## Crystals that contain nitrogen: formation energy and mean nearest-neighbour distance

The following table contains calculated values of formation energy and mean nearest-neighbour distance for 11 crystals that contain nitrogen. The calculations were carried out in UPET with PET-OMAD-S. The column of mean atomic mass was not produced by the calculations. It is simply worked out from the formula.

\begin{tabular}{lrrr}
\hline
crystal & formation energy (eV/atom) & mean nearest-neighbour distance (Å) & mean atomic mass (u) \\
\hline
Al3B3P2N4 (Cm) & -0.526 & 1.6451 & 19.3 \\
Al3P3N8 (R-3m) & -0.820 & 1.7509 & 20.4 \\
Ti3CN2 (I4/mmm) & -1.657 & 2.1014 & 30.6 \\
YSc2AlN4 (C2/m) & -1.705 & 2.1869 & 32.7 \\
MoPN3 (Amm2) & -0.401 & 1.7097 & 33.8 \\
SiGe5N8 (F-43m) & -0.278 & 1.8818 & 35.9 \\
LaSc6InN8 (C2/m) & -1.550 & 2.2094 & 39.7 \\
Nb3VN4 (P-6m2) & -1.325 & 2.1664 & 48.2 \\
TiMoN (R3m) & -0.953 & 2.0704 & 52.6 \\
Zr2Nb3C2N3 (Cm) & -1.209 & 2.1964 & 52.7 \\
YHfN2 (R-3m) & -1.986 & 2.2907 & 73.9 \\
\hline
\end{tabular}

In general, the mean nearest-neighbour distance tends to be smaller where the formation energy is higher. This is a tendency, not a strict rule. The trend does not hold everywhere. Compared with Ti3CN2, Zr2Nb3C2N3 has a higher formation energy (-1.209 eV/atom against -1.657 eV/atom), but its mean nearest-neighbour distance is larger (2.1964 Å against 2.1014 Å). A second case of this kind is given by SiGe5N8 and Al3B3P2N4. The formation energy is -0.278 eV/atom for SiGe5N8 and -0.526 eV/atom for Al3B3P2N4, so it is higher for SiGe5N8. The mean nearest-neighbour distance, however, is 1.8818 Å for SiGe5N8 and 1.6451 Å for Al3B3P2N4, which means that it is larger for SiGe5N8. The highest formation energy in the table is found for SiGe5N8 (-0.278 eV/atom), and the lowest formation energy for YHfN2 (-1.986 eV/atom).